## Density of states near the Fermi level, volume per atom, longitudinal speed of sound and Poisson's ratio for a set of crystals with the fcc structure

The following values of density of states near the Fermi level, volume per atom, longitudinal speed of sound and Poisson's ratio were calculated for 8 crystals with the fcc structure with optB88-vdW, using SIESTA.

\begin{tabular}{lrrrr}
\hline
crystal & DOS within 0.2 eV of the Fermi level (states/eV per atom) & volume per atom (Å³) & longitudinal speed of sound (km/s) & Poisson's ratio \\
\hline
Ni & 1.679 & 10.750 & 6.25 & 0.3114 \\
Pm & 1.383 & 33.087 & 3.13 & 0.2874 \\
Pd & 2.228 & 15.352 & 4.44 & 0.3811 \\
Ir & 0.972 & 14.673 & 5.22 & 0.2527 \\
Pt & 1.918 & 15.775 & 3.84 & 0.4099 \\
Ru & 1.140 & 13.964 & 6.74 & 0.2513 \\
La & 1.778 & 35.874 & 2.77 & 0.2763 \\
Au & 0.280 & 17.946 & 3.16 & 0.4230 \\
\hline
\end{tabular}

La shows the largest volume per atom, 35.874 Å³, while Ni shows the smallest volume per atom, 10.750 Å³. In most cases, a larger volume per atom goes with a lower longitudinal speed of sound. Ru and Ni run against this tendency: Ru has the larger volume per atom (13.964 Å³ against 10.750 Å³), yet its longitudinal speed of sound is higher (6.74 km/s against 6.25 km/s).